**Computed mean nearest-neighbour distance and band gap of selected crystals of 5 elements**

This table lists the mean nearest-neighbour distance and band gap of 11 crystals of 5 elements, calculated with LAK in VASP.

```
crystal              mean nearest-neighbour distance (Å)  band gap (eV)
Ga3B2SbAs3N3 (P31m)                                1.928           0.00
Ga2In2SbAs2P (Pm)                                  2.557           0.00
SnPbBi2Cl2O4 (Amm2)                                2.485           2.06
KLaZrTiO6 (F-43m)                                  2.156           2.90
KSrZrNbO6 (F-43m)                                  2.190           2.92
BaTiSnPbO6 (Pm)                                    2.112           2.98
KLaHfTiO6 (F-43m)                                  2.152           2.99
KBaGeO3F (P-6m2)                                   2.109           3.07
KLaTiSnO6 (F-43m)                                  2.144           3.49
Mg3ZnSi2Ge2O12 (P1)                                1.756           3.87
KPH2SO3 (Cm)                                       1.482           5.30
```

In general, a larger band gap is accompanied by a smaller mean nearest-neighbour distance, with some exceptions. KLaHfTiO6 and Ga3B2SbAs3N3 run against the tendency: with a band gap of 2.99 eV against 0.00 eV, KLaHfTiO6 has the larger band gap, whereas its mean nearest-neighbour distance, 2.152 Å against 1.928 Å, is larger. Ga2In2SbAs2P shows the largest mean nearest-neighbour distance in the set, 2.557 Å, while KPH2SO3 shows the smallest, 1.482 Å.